Crystals of space group P4/mmm: calculated elastic constant C44, elastic constant C12 and formation energy

Table 1 gives calculated values of elastic constant C44, elastic constant C12 and formation energy for 15 crystals of space group P4/mmm. The calculations used LDA and were run in CP2K. Unlike the other columns, the mean atomic mass comes from the formula alone.

```json
[
  {"crystal": "ScGaN2", "mean atomic mass (u)": 35.67, "C44 (GPa)": 158, "C12 (GPa)": 78, "formation energy (eV/atom)": -1.2897},
  {"crystal": "In2TeSe", "mean atomic mass (u)": 109.05, "C44 (GPa)": 4, "C12 (GPa)": 57, "formation energy (eV/atom)": -0.1453},
  {"crystal": "MgHgTeSe", "mean atomic mass (u)": 107.87, "C44 (GPa)": 22, "C12 (GPa)": 53, "formation energy (eV/atom)": -0.5232},
  {"crystal": "YInN2", "mean atomic mass (u)": 57.94, "C44 (GPa)": 109, "C12 (GPa)": 86, "formation energy (eV/atom)": -1.0572},
  {"crystal": "ScAlN2", "mean atomic mass (u)": 24.99, "C44 (GPa)": 213, "C12 (GPa)": 68, "formation energy (eV/atom)": -1.8559},
  {"crystal": "CdHgTeSe", "mean atomic mass (u)": 129.89, "C44 (GPa)": 21, "C12 (GPa)": 63, "formation energy (eV/atom)": -0.2158},
  {"crystal": "Cd2Sn2TeSe3", "mean atomic mass (u)": 103.34, "C44 (GPa)": 19, "C12 (GPa)": 28, "formation energy (eV/atom)": -0.3568},
  {"crystal": "GaInS2", "mean atomic mass (u)": 62.17, "C44 (GPa)": 24, "C12 (GPa)": 68, "formation energy (eV/atom)": -0.5520},
  {"crystal": "GeSnTeSe", "mean atomic mass (u)": 99.48, "C44 (GPa)": 21, "C12 (GPa)": 60, "formation energy (eV/atom)": -0.1817},
  {"crystal": "Ge2TeSe", "mean atomic mass (u)": 87.96, "C44 (GPa)": 31, "C12 (GPa)": 61, "formation energy (eV/atom)": -0.0961},
  {"crystal": "GeSnSe2", "mean atomic mass (u)": 87.32, "C44 (GPa)": 26, "C12 (GPa)": 63, "formation energy (eV/atom)": -0.2626},
  {"crystal": "YScP2", "mean atomic mass (u)": 48.95, "C44 (GPa)": 49, "C12 (GPa)": 89, "formation energy (eV/atom)": -1.6410},
  {"crystal": "NiCu2Hg", "mean atomic mass (u)": 96.59, "C44 (GPa)": 79, "C12 (GPa)": 164, "formation energy (eV/atom)": 0.0608},
  {"crystal": "ScInN2", "mean atomic mass (u)": 46.95, "C44 (GPa)": 133, "C12 (GPa)": 94, "formation energy (eV/atom)": -1.1372},
  {"crystal": "CdSnTeSe", "mean atomic mass (u)": 109.42, "C44 (GPa)": 17, "C12 (GPa)": 56, "formation energy (eV/atom)": -0.3183}
]
```

At 213 GPa, the elastic constant C44 of ScAlN2 is the highest in the set. At 4 GPa, that of In2TeSe is the lowest. In most cases, a higher mean atomic mass goes with a lower elastic constant C44. The trend does not hold for NiCu2Hg relative to GaInS2. The mean atomic mass is higher for NiCu2Hg (96.59 u) than for GaInS2 (62.17 u). The elastic constant C44 of NiCu2Hg (79 GPa) is nonetheless higher than that of GaInS2 (24 GPa). The series ScAlN2 213 GPa, ScGaN2 158 GPa, ScInN2 133 GPa differs only in one element, taken from successive rows of one group. Along it, the elastic constant C44 decreases at each step. The 4 crystals that contain nitrogen have a mean elastic constant C44 of 153 GPa. The remaining crystals average 28 GPa.